**Calculated density and volume per atom for crystals of space group R3m that contain tellurium**

For 19 crystals of space group R3m that contain tellurium, the table gives the density and volume per atom as calculated in VASP at the PBE level. Unlike the other columns, the mean atomic mass is fixed by the formula alone.

```
crystal	mean atomic mass (u)	density (g/cm³)	volume per atom (Å³)
Bi2Te3	160	7.79	34.15
Mg2TeS	52	3.06	28.29
Mg3Cd2Te5	94	4.42	35.19
LaTe4	130	5.45	39.60
GeSbTe3	115	6.33	30.26
SnTe	123	6.13	33.35
Be4TeSe3	50	4.43	18.75
GeSb2Te4	118	6.07	32.29
CdTeSe3	95	5.49	28.85
BeTe4	104	5.64	30.60
ScInTeSe	92	5.32	28.60
Be2Te	49	4.81	16.77
Mg2Zn3Te5	88	4.66	31.43
Be3Te2Se	60	4.33	23.07
PbTe	167	7.85	35.43
Ge3SnTe4	106	5.87	29.96
Mg2Cd3Te5	102	4.79	35.53
Be3Te	39	3.56	18.04
Mg5Te3	63	2.92	35.85
```

There is a tendency for the mean atomic mass to be higher when the volume per atom is larger. Mg5Te3 and GeSbTe3 run counter to this tendency. The volume per atom of Mg5Te3 (35.85 Å³) exceeds that of GeSbTe3 (30.26 Å³), whereas the mean atomic mass of Mg5Te3 (63 u) is lower than that of GeSbTe3 (115 u). The volume per atom is largest for LaTe4, at 39.60 Å³, and smallest for Be2Te, at 16.77 Å³.